## Calculated surface energy and work function of films that contain palladium

Below, 6 films that contain palladium are compared by their surface energy and work function, each calculated with r2SCAN+D3(BJ)-ATM as implemented in the unnamed plane-wave code.

```json
[
  {"crystal": "PdPt2(110)", "crystal structure": "I4/mmm", "film": "3.9 Å", "surface energy (J/m²)": 2.3, "work function (eV)": 5.58},
  {"crystal": "PdPt(101)", "crystal structure": "P4/mmm", "film": "6.7 Å", "surface energy (J/m²)": 1.9, "work function (eV)": 5.49},
  {"crystal": "Pd4Mo(10-11)", "crystal structure": "R-3m", "film": "7.1 Å", "surface energy (J/m²)": 2.2, "work function (eV)": 4.78},
  {"crystal": "PdGe(001)", "crystal structure": "Pnma", "film": "9.3 Å", "surface energy (J/m²)": 1.6, "work function (eV)": 4.64},
  {"crystal": "ZrPd7As2(100)", "crystal structure": "I4/mmm", "film": "8.1 Å", "surface energy (J/m²)": 1.6, "work function (eV)": 4.53},
  {"crystal": "CuPd3Sn4(10-10)", "crystal structure": "P-3m1", "film": "7.1 Å", "surface energy (J/m²)": 1.2, "work function (eV)": 4.23}
]
```

- Of all entries, PdPt2(110) shows the highest surface energy, 2.3 J/m², and CuPd3Sn4(10-10) the lowest, 1.2 J/m².
- Broadly, crystals with a larger work function also tend to have a higher surface energy.
- Not every crystal follows this pattern. Compare PdPt(101) and Pd4Mo(10-11), whose work function values are 5.49 eV and 4.78 eV, respectively. Although the work function of PdPt(101) is larger, its surface energy (1.9 J/m²) is lower than that of Pd4Mo(10-11) (2.2 J/m²).